The basal-plane phonon-limited resistivity at 300 K, electron mean free path at 300 K and Poisson's ratio of crystals that contain iridium

Calculations with PBEsol in the unnamed plane-wave code yield the basal-plane phonon-limited resistivity at 300 K, electron mean free path at 300 K and Poisson's ratio of the 19 crystals that contain iridium in the table.

```
crystal,structure,basal-plane phonon-limited resistivity at 300 K (μΩ cm),electron mean free path at 300 K (nm),Poisson's ratio
Al2Ir,P-62m,9,20,0.308
AlCuIr,P3m1,17,6,0.314
Al3NiIrRu,P3m1,9,26,0.316
CuAgIrRu,P4mm,7,14,0.289
AgRhIr2,P3m1,8,8,0.315
Hf2Al3Ir,R-3m,34,6,0.245
NiIrGe,P4/nmm,80,2,0.434
Ir3Ge,I4/mcm,84,4,0.324
TaCuIr2,P4/mmm,11,27,0.305
Cu2RhIr,P3m1,12,7,0.309
AgIr2W,P4/mmm,13,5,0.310
CuIr2,I4/mcm,164,2,0.410
NbCu2Ir,P4/mmm,26,2,0.388
Ir3Ru3W2,P-6m2,11,14,0.246
IrRuO4,P-42_1m,12,11,0.343
CuAgRhIr,P3m1,12,7,0.331
Ti2Al2Cu2PtIr,P-4m2,85,2,0.384
TaAlCoIr,P4mm,19,8,0.293
Zr3Al3PdIr2,P-62m,211,4,0.351
```

The Poisson's ratio and the electron mean free path at 300 K tend to move in opposite directions across the table. An exception is Al3NiIrRu: its Poisson's ratio is higher than that of Hf2Al3Ir (0.316 against 0.245), yet its electron mean free path at 300 K is longer (26 nm against 6 nm). The Poisson's ratio ranges from 0.245 for Hf2Al3Ir to 0.434 for NiIrGe.